Screening crystals of space group P4/nmm by mean nearest-neighbour distance and band gap

The table below lists the mean nearest-neighbour distance and band gap of 8 crystals of space group P4/nmm, calculated with r2SCAN+D3(BJ)-ATM in the unnamed code.

```
crystal,mean nearest-neighbour distance (Å),band gap (eV)
ZrSO,2.37,1.2
Cu2Ag3,2.66,0.0
MgSnO2,2.04,1.8
NbSiAs,2.60,0.0
BaSrZrHfO6,2.25,4.0
NbW,2.77,0.0
CaBiS2F,2.50,1.0
TiCu,2.57,0.0
```

Sorting the table by band gap shows the mean nearest-neighbour distance mostly decreasing as the band gap increases. BaSrZrHfO6 goes against the trend when set beside MgSnO2. Its band gap is larger, 4.0 eV against 1.8 eV, while its mean nearest-neighbour distance is larger, 2.25 Å against 2.04 Å.